Computed volume per atom and maximum zone-centre phonon frequency without LO shift of crystals that contain potassium

What you see in the table are the volume per atom and maximum zone-centre phonon frequency without LO shift of 15 crystals that contain potassium, calculated with SevenNet-l3i5 using SevenNet. The mean atomic mass is not a calculated result. It follows directly from the formula.

| crystal | volume per atom (Å³) | mean atomic mass (u) | max. phonon at Γ, no LO shift (cm⁻¹) |
|---|---|---|---|
| KTa2HO6 (R3) | 14.8 | 50 | 1191.29 |
| K3Ta2NbO9 (P4/mmm) | 13.2 | 48 | 785.86 |
| KScTi2O6 (Amm2) | 12.4 | 28 | 762.34 |
| KLaZr2O6 (Imm2) | 14.4 | 46 | 760.00 |
| KScSn2O6 (Amm2) | 13.7 | 42 | 718.31 |
| KSn2BiO6 (Amm2) | 14.1 | 58 | 709.29 |
| KBiO3 (R-3c) | 15.5 | 59 | 600.49 |
| KRu2BiO6 (P4/mmm) | 12.5 | 55 | 593.25 |
| K3CrF7 (P4/mbm) | 16.6 | 27 | 562.29 |
| KZnF3 (cubic perovskite) | 14.1 | 32 | 388.52 |
| K4CdP2 (R-3m) | 36.6 | 47 | 303.38 |
| KLaHf2Se6 (P4/mmm) | 28.2 | 101 | 266.62 |
| K5Br4Cl (I4/mmm) | 36.8 | 55 | 148.34 |
| KZn2Ga2 (P4/nmm) | 22.6 | 62 | 137.17 |
| KAgBr2 (P-3m1) | 30.7 | 77 | 130.97 |

Of all the crystals here, KTa2HO6 has the highest maximum zone-centre phonon frequency without LO shift, at 1191.29 cm⁻¹, and KAgBr2 has the lowest, at 130.97 cm⁻¹. The maximum zone-centre phonon frequency without LO shift and the volume per atom mostly pull in opposite directions here. Where the maximum zone-centre phonon frequency without LO shift is higher, the volume per atom is usually smaller.

KTa2HO6 and KRu2BiO6 go against the trend. KTa2HO6 has the higher maximum zone-centre phonon frequency without LO shift of the two (1191.29 cm⁻¹ versus 593.25 cm⁻¹), but its volume per atom of 14.8 Å³ is larger than the 12.5 Å³ we get for KRu2BiO6. A quick split helps here: the 8 crystals that contain oxygen come to 765.10 cm⁻¹ in mean maximum zone-centre phonon frequency without LO shift, the others to 276.76 cm⁻¹.